## Crystals of space group Cm: mean nearest-neighbour distance and formation energy

Calculations with vdW-DF-cx in SIESTA gave the mean nearest-neighbour distance and formation energy shown here for 12 crystals of space group Cm. The mean atomic mass is not a calculated result. It follows from the chemical formula.

| crystal | mean nearest-neighbour distance (Å) | formation energy (eV/atom) | mean atomic mass (u) |
|---|---|---|---|
| GaInO3 | 1.984 | -1.7500 | 46.5 |
| HfAg2SnO4 | 2.216 | -1.6791 | 72.1 |
| GePbO2 | 2.053 | -1.2063 | 78.0 |
| Mg2ZnCdS4 | 2.426 | -1.1479 | 44.3 |
| TaW3TeS7 | 2.450 | -0.9851 | 90.4 |
| Mg2ZnCdSe4 | 2.551 | -0.9405 | 67.8 |
| TaVWP3 | 2.429 | -0.7619 | 84.8 |
| Ta2Se4S | 2.505 | -0.7232 | 101.4 |
| Mg2ZnCdTe4 | 2.749 | -0.5749 | 92.1 |
| Si2Ge2Se7S | 2.472 | -0.3452 | 65.5 |
| Ge2Pb2Se7S | 2.635 | -0.2439 | 95.4 |
| BiSb3Te4Se2 | 2.994 | -0.2046 | 124.3 |

The formation energy is highest for BiSb3Te4Se2 (-0.2046 eV/atom) and lowest for GaInO3 (-1.7500 eV/atom). A larger mean nearest-neighbour distance mostly goes with a higher formation energy in this set. An exception is Mg2ZnCdSe4: its mean nearest-neighbour distance is larger than that of Si2Ge2Se7S (2.551 Å against 2.472 Å), but its formation energy is lower (-0.9405 eV/atom against -0.3452 eV/atom). For TaW3TeS7 and Si2Ge2Se7S, the mean nearest-neighbour distance is 2.450 Å and 2.472 Å respectively, nearly the same, whereas the formation energy is -0.9851 eV/atom and -0.3452 eV/atom. Among the 3 crystals that contain oxygen, the formation energy averages -1.5451 eV/atom. The other crystals average -0.6586 eV/atom. Along the series Mg2ZnCdS4 -1.1479 eV/atom, Mg2ZnCdSe4 -0.9405 eV/atom, Mg2ZnCdTe4 -0.5749 eV/atom, the formation energy increases at each step down the group.

Not all of the crystals listed are necessarily obtainable, and calculations of this kind cannot decide this. Some exist only on paper.